For 10 crystals of space group Pc, the table gives the band gap and volume per atom as calculated with PBEsol in Quantum ESPRESSO. Such calculations leave open whether each crystal here can actually be made, and a few are known only on paper.

| crystal | band gap (eV) | volume per atom (Å³) |
|---|---|---|
| Li2BeSiO4 | 5.99 | 8.827 |
| ZrVO4 | 0.00 | 10.521 |
| HfNbO4 | 0.00 | 10.650 |
| AlGaIn2N4 | 0.86 | 12.956 |
| AlIn3N4 | 0.43 | 14.001 |
| Fe2GeSeS2 | 0.35 | 14.095 |
| TaNbW2Si6Ge2 | 0.00 | 14.226 |
| ZnSe2C2 | 0.00 | 15.107 |
| CdSe2C2 | 0.00 | 16.910 |
| HgSe2C2 | 1.84 | 26.106 |

Across these crystals, the band gap gives no clear indication of the volume per atom.